Table of band gap, elastic constant C13 and elastic constant C12 for crystals of 5 elements

For 18 crystals of 5 elements, the table gives the band gap, elastic constant C13 and elastic constant C12 as calculated with PBEsol in the unnamed code.

```
crystal         structure  band gap (eV)  C13 (GPa)  C12 (GPa)
Sr3TaAl3Si2O14       P321            4.7         74       65.0
ScAlGaInO6             R3            3.1        121      160.7
Sc3Al3In5BN12        P31m            1.0        108      117.2
Li4TaV2BiO12           R3            1.4         59       62.8
LaScAlGaO6             R3            4.6         97      145.3
Ba2Fe2H2Se2O       I4/mmm            0.0         39       60.0
LaAg2BiSe2O2         P4mm            0.5         55       65.3
BaAlBO3F2           P-62c            6.3         40       78.7
CdCu3SiSnO8           R3m            0.2        115      133.2
ZrHf2TiC2N2        P4/mmm            0.0        107      158.8
ZnCuAgSiS4            I-4            1.1         71       69.7
Ti2Al2NiCu2Pt       P-4m2            0.0        162       74.5
BaSrHfTiO6         P4/nmm            1.9         90      116.0
ZrHfTiGeO8            I-4            3.3        128      183.7
TiZnCuAgS4            I-4            0.6         70       78.7
Al3GaCd4As4S4         R3m            1.0         41       44.8
Ti2V2Si4As3P         I4mm            0.0         70       29.6
Zn2Cd2TeSe2S         P3m1            0.0         37       42.5
```

A higher elastic constant C12 is, for the most part, accompanied by a higher elastic constant C13. Compare LaScAlGaO6 and Ti2Al2NiCu2Pt: the first has the higher elastic constant C12, 145.3 GPa against 74.5 GPa, but its elastic constant C13 is lower, 97 GPa against 162 GPa.

Likewise, BaAlBO3F2 has the higher elastic constant C12 when compared with Sr3TaAl3Si2O14 (78.7 GPa against 65.0 GPa), but the elastic constant C13 of BaAlBO3F2, 40 GPa, is lower than that of Sr3TaAl3Si2O14, 74 GPa. The highest elastic constant C12 in the table belongs to ZrHfTiGeO8, the lowest elastic constant C12 to Ti2V2Si4As3P. The 3 crystals that contain hafnium have a mean elastic constant C12 of 152.8 GPa, the others one of 81.9 GPa. Some of these crystals exist only on paper, and calculations of this kind do not reveal which of them can be made.